For 6 crystals of the CdI2 type, I calculated the density, lattice parameter c and volume per atom with PET-MAD-S 1.6 in UPET. The results are in the table below.

| crystal | density (g/cm³) | c (Å) | volume per atom (Å³) |
|---|---|---|---|
| Na2F | 1.82 | 5.988 | 19.8 |
| Al2Cu | 4.57 | 6.252 | 14.2 |
| V2N | 6.25 | 4.483 | 10.3 |
| In2Cu | 8.00 | 6.237 | 20.3 |
| TiW2 | 14.40 | 2.780 | 16.0 |
| W2Mo | 16.18 | 2.747 | 15.9 |

There is a general tendency for the density to be lower where the lattice parameter c is larger. For Al2Cu and Na2F the tendency is reversed. The lattice parameter c is 6.252 Å for Al2Cu and 5.988 Å for Na2F, while the density is 4.57 g/cm³ and 1.82 g/cm³, so that the density of Al2Cu is higher despite its larger lattice parameter c. The highest density belongs to W2Mo (16.18 g/cm³), and the lowest density to Na2F (1.82 g/cm³).